Calculated volume per atom and lattice thermal conductivity at 300 K for crystals of space group R-3m

The following table gives the volume per atom and lattice thermal conductivity at 300 K for 15 crystals of space group R-3m. These values come from PET-OMat-S calculations carried out in UPET.

| crystal | volume per atom (Å³) | lattice thermal conductivity at 300 K (W/(m K)) |
|---|---|---|
| ScAlN2 | 9.99 | 16.4 |
| NaScO2 | 12.02 | 9.8 |
| Mg2SeS | 19.33 | 4.6 |
| Y2ScAlN4 | 12.34 | 4.7 |
| B6O | 7.39 | 207.8 |
| GaAlN2 | 9.07 | 13.4 |
| NaRhO2 | 11.13 | 30.8 |
| GaAgO2 | 12.51 | 18.0 |
| GaCuO2 | 11.38 | 18.3 |
| MgPbSe2 | 25.36 | 1.2 |
| NaCoO2 | 9.61 | 26.2 |
| MgGeN2 | 9.71 | 16.5 |
| KLaO2 | 18.98 | 4.1 |
| Al2CO | 10.15 | 11.7 |
| InAlN2 | 10.69 | 8.7 |

The highest lattice thermal conductivity at 300 K in the set belongs to B6O, at 207.8 W/(m K), while MgPbSe2 has the lowest lattice thermal conductivity at 300 K, at 1.2 W/(m K). Where the lattice thermal conductivity at 300 K is higher, the volume per atom is usually smaller. NaRhO2 departs from this trend. Its lattice thermal conductivity at 300 K is higher than that of GaAlN2 (30.8 W/(m K) against 13.4 W/(m K)), yet its volume per atom is larger (11.13 Å³ against 9.07 Å³).